Calculated maximum atomic spin moment and density of crystals that contain manganese

We calculate the maximum atomic spin moment and density of 10 crystals that contain manganese with PBEsol, using Quantum ESPRESSO 7.5, and collect the values in the table below.

```
crystal	max. spin moment of an atom (μB)	density (g/cm³)
CsRbMnHgF6 (P4/nmm)	2.4	5.0
Ba3Sr3Mn2N6 (P-6)	0.9	5.0
Mn2CdSiO6 (P-3m1)	3.0	5.3
Mn2CoNiP2 (Pmn2_1)	2.4	7.4
Mn2NiCuSb2 (R3m)	3.8	7.7
Mn3TlAuO8 (Cm)	2.3	7.8
MnCo (CsCl type)	2.6	8.5
MnNiAgGe (F-43m)	3.6	8.8
Mn3SnN (Pm-3m)	0.8	8.9
MnFe3CoPd3 (P-4m2)	3.2	9.7
```

The density does not follow the maximum atomic spin moment in any clear way here. For the 3 crystals that contain cobalt, the mean density comes to 8.5 g/cm³. The remaining crystals average 6.9 g/cm³.

Calculations of this kind do not show whether all of these crystals can be made, and some of them exist only on paper.